**Crystals that contain arsenic: formation energy and density**

For 10 crystals that contain arsenic, the formation energy and density were calculated with PET-OMAD-S+D3(BJ) using UPET. The results are given in the table.

\begin{tabular}{lrrr}
\hline
crystal & structure & formation energy (eV/atom) & density (g/cm³) \\
\hline
Ca3Ag3Sb2As & P-62m & -0.765 & 6.51 \\
In4Sb3As & P-43m & -0.014 & 5.87 \\
In5SbAs4 & R3m & -0.086 & 5.80 \\
In4SbAs2P & P-42m & -0.077 & 5.63 \\
AlGaIn2As4 & P-42m & -0.204 & 5.27 \\
Ga5SbAs2P2 & Cm & -0.253 & 5.17 \\
AlGa2As2N & I-4m2 & -0.198 & 5.11 \\
Al3InSb3As & R3m & -0.070 & 4.75 \\
Al5In3As4P4 & P1 & -0.311 & 4.12 \\
Al3SbAsP & Cm & -0.278 & 3.69 \\
\hline
\end{tabular}

Ca3Ag3Sb2As has the highest density of all entries, 6.51 g/cm³, while Al3SbAsP has the lowest density, 3.69 g/cm³. Sorting the crystals by formation energy does not produce any clear ordering in density.